We calculated the distance to the site's neighbours, substitution energy and maximum gap near the Fermi level of 10 tin-doped crystals at the LDA level with VASP. The values are listed in the table below.

```
crystal    crystal structure                                                                defect  mean distance to neighbours (Å)  substitution energy (eV)  max. gap near the Fermi level (eV)
SrTiO3      cubic perovskite                                            Sn-doped, cell of 40 atoms                           1.9977                      5.12                                 1.9
ScGaIn4N6               P3m1                                            Sn-doped, cell of 36 atoms                           2.0684                      0.27                                 0.2
InAlN2                  P3m1                                            Sn-doped, cell of 36 atoms                           2.1199                      3.52                                 0.8
ScAl5N6                   R3                                            Sn-doped, cell of 48 atoms                           2.1377                      5.50                                 3.2
AlN                 wurtzite                                            Sn-doped, cell of 48 atoms                           2.1410                      5.69                                 3.3
Mg2ZnO3                P-3m1  Sn-doped, +1.2% biaxial strain in the (0001) plane, cell of 24 atoms                           2.2849                      6.24                                 1.2
AlGa5AsP5                 Pm                                            Sn-doped, cell of 24 atoms                           2.5185                      1.66                                 1.1
Al4AsP3                 Amm2                                            Sn-doped, cell of 32 atoms                           2.5521                      1.85                                 1.2
MgZn2S3                 P3m1    Sn-doped, +1% biaxial strain in the (0001) plane, cell of 24 atoms                           2.7016                      2.02                                 1.0
WSe2                P6_3/mmc                                            Sn-doped, cell of 24 atoms                           2.9055                      2.90                                 0.4
```

The data do not reveal any clear connection between the distance to the site's neighbours and the maximum gap near the Fermi level. With a distance to the site's neighbours of 2.1199 Å for Sn-doped InAlN2 and 2.1377 Å for Sn-doped ScAl5N6, the two crystals are almost equal in this respect, but the maximum gap near the Fermi level is 0.8 eV for Sn-doped InAlN2 and 3.2 eV for Sn-doped ScAl5N6.